Below are density and transverse speed of sound of 9 crystals that contain antimony. The values come from PET-MAD-S 1.6+D3(BJ) calculations run in UPET.

```
crystal,density (g/cm³),transverse speed of sound (km/s)
NaSbF4 (R-3m),4.387,2.61
Ga3SbAsP (P3m1),5.149,2.74
Ga2In2SbAs2P (C2),5.407,2.45
In3SbAsP (P3m1),5.448,2.10
Al3GaSbAs3 (R3m),4.282,2.89
Al4SbAs3 (Amm2),3.907,3.03
Ga3InSb4 (P3m1),5.630,2.19
Al2In2SbP3 (Amm2),4.182,2.76
Al3GaIn4Sb8 (I-4m2),5.211,2.09
```

- In most pairs of crystals, the one with the higher transverse speed of sound has the lower density.
- Ga3InSb4 and Al3GaIn4Sb8 go against this tendency. Ga3InSb4 has the higher transverse speed of sound (2.19 km/s against 2.09 km/s), yet its density is higher: 5.630 g/cm³ against 5.211 g/cm³.
- At the top of the density range is Ga3InSb4 with 5.630 g/cm³. At the bottom is Al4SbAs3 with 3.907 g/cm³.
- The 4 crystals that contain aluminium have a mean density of 4.396 g/cm³. The others average 5.204 g/cm³.